This exercise uses 10 crystals that contain phosphorus. Their formation energy and net spin moment per atom come from calculations with PBEsol in the unnamed plane-wave code. The mean atomic mass does not come from the calculations. It is found from the formula alone.

```
crystal       structure  formation energy (eV/atom)  net moment per atom (μB)  mean atomic mass (u)
Gd2GaAu2P         P-6m2                       -0.88                       2.4                 134.9
Eu3Zn6AsP5         P31m                       -0.75                       1.4                  71.9
EuZn2P2           P-3m1                       -0.77                       1.4                  68.9
Mn2CoNiP2        P2_1/m                       -0.68                       0.8                  48.2
ScMnNi2P2        Pmc2_1                       -0.91                       0.6                  46.5
Na4Cr4As3P         Pmm2                       -0.22                       0.7                  46.3
MnCrP2             Pnnm                       -0.57                       0.1                  42.2
Ba2MoSnP4O16       C2/m                       -2.44                       0.1                  36.2
VPF                Cmmm                       -1.17                       0.4                  33.6
MnNiB2P2             Pm                       -0.10                       0.3                  32.9
```

Sort the crystals by net spin moment per atom. The mean atomic mass then mostly grows as well. So a larger net spin moment per atom tends to mean a higher mean atomic mass. The trend has exceptions. One is VPF. Its net spin moment per atom is 0.4 μB, above the 0.1 μB of MnCrP2. But its mean atomic mass, 33.6 u, is lower than the 42.2 u of MnCrP2.